We calculate the effective hole mass and band gap of 9 crystals of space group Cm that contain selenium. We use GLLB-SC and run the calculations in GPAW. The table below shows the results. rev-vdW-DF2 provides the relaxed structures. The calculations here start from them. Mean atomic mass is a property of the formula. It is not an output of the calculations.

```
crystal      hole mass (mₑ)  mean atomic mass (u)  band gap (eV)
Ge8Se7S               0.454                  72.9            1.4
Ge4TeSeS2             1.274                  70.2            1.3
Mo2SeS3               0.830                  61.2            1.3
Ge8TeSe3S4            0.331                  67.1            1.1
Ge4TeSe2S             0.476                  76.0            1.1
BiSbSe2S              0.350                 104.1            0.9
Ge8Te3SeS4            0.243                  73.2            0.8
Ge2BiSb3Se8           0.310                  96.5            0.5
Ge2Sb4Te7Se           0.300                 114.6            0.4
```

The effective hole mass of Ge4TeSeS2 is 1.274 mₑ. This is the largest value here. The smallest value belongs to Ge8Te3SeS4, at 0.243 mₑ. Crystals with a larger band gap mostly have a larger effective hole mass as well. An exception is Ge8Se7S against Ge4TeSeS2: Ge8Se7S has the larger band gap of the two (1.4 eV against 1.3 eV), yet its effective hole mass of 0.454 mₑ is smaller than that of Ge4TeSeS2 (1.274 mₑ).

We cannot tell from these calculations whether all the crystals can be made. Some of them are so far only on paper.